Computed formation energy and mean nearest-neighbour distance in crystals that contain lead

Below are 10 crystals that contain lead. Their formation energy and mean nearest-neighbour distance come from SCAN+rVV10 calculations run in VASP 6.6.1. The mean atomic mass is not a calculated result. It follows directly from the formula.

| crystal | formation energy (eV/atom) | mean nearest-neighbour distance (Å) | mean atomic mass (u) |
|---|---|---|---|
| PbSe (CsCl type) | −0.311 | 3.239 | 143.09 |
| AlPbP (P3m1) | −0.257 | 2.483 | 88.39 |
| SiSnPb2P4 (I-4) | 0.080 | 2.443 | 85.64 |
| SiPbP2 (I-42d) | −0.023 | 2.417 | 74.31 |
| SrPbO2 (Pmc2_1) | −2.142 | 2.389 | 81.70 |
| PbO (Pbcm) | −1.211 | 2.236 | 111.60 |
| CaSn2PbO6 (P4/mmm) | −1.994 | 2.184 | 58.07 |
| TiTaPb2O6 (P4/mmm) | −2.460 | 2.135 | 73.92 |
| PbO2 (Pbcn) | −0.971 | 2.131 | 79.73 |
| PbF3 (Fm-3m) | −2.191 | 2.119 | 66.05 |

No crystal here has a mean nearest-neighbour distance above that of PbSe, which is 3.239 Å, and none has one below that of PbF3, which is 2.119 Å. On the whole, the mean nearest-neighbour distance rises with the mean atomic mass: where the mean atomic mass is higher, the mean nearest-neighbour distance tends to be larger too. Compare PbO and SiSnPb2P4: the mean atomic mass is 111.60 u for PbO and 85.64 u for SiSnPb2P4, while the mean nearest-neighbour distance is 2.236 Å and 2.443 Å. So here the higher mean atomic mass goes with the smaller mean nearest-neighbour distance.